# Calculated extinction coefficient at 193 nm and maximum atomic spin moment for a set of crystals of three elements

For 11 crystals of three elements, the extinction coefficient at 193 nm and maximum atomic spin moment given below were computed with VASP at the r2SCAN level. Unlike the other columns, the mean atomic mass is determined by the formula alone and not by the calculations.

| crystal | extinction coefficient at 193 nm | max. spin moment of an atom (μB) | mean atomic mass (u) |
|---|---|---|---|
| NdGaO3 (cubic perovskite) | 0.69 | 2.732 | 52.4 |
| PrGaO3 (cubic perovskite) | 0.70 | 1.852 | 51.7 |
| Mn3TeO6 (R-3) | 0.73 | 4.540 | 38.8 |
| GdGaO3 (cubic perovskite) | 1.07 | 6.755 | 55.0 |
| TiFeO3 (R-3) | 1.18 | 3.707 | 30.3 |
| VInO3 (R3c) | 1.32 | 1.863 | 42.8 |
| MnNi6Sn (P4/mmm) | 1.86 | 3.633 | 65.7 |
| Ni6PtSn (P4/mmm) | 1.95 | 0.849 | 83.2 |
| TiCoGe (P-62m) | 2.01 | 0.654 | 59.8 |
| FeNi6Sn (P4/mmm) | 2.03 | 3.211 | 65.8 |
| Mn4Ga5Ni (P4/mmm) | 2.76 | 3.089 | 62.7 |

Among the crystals considered, Mn4Ga5Ni has the highest extinction coefficient at 193 nm (2.76), while NdGaO3 has the lowest (0.69). With some exceptions, the crystals with a higher extinction coefficient at 193 nm also show a higher mean atomic mass. A counterexample is given by TiFeO3 and NdGaO3. With an extinction coefficient at 193 nm of 1.18, TiFeO3 exceeds NdGaO3 (0.69) in this respect, but its mean atomic mass, 30.3 u, is lower than the 52.4 u found for NdGaO3. The 6 crystals that contain oxygen have a mean extinction coefficient at 193 nm of 0.95, compared with 2.12 for the remaining entries.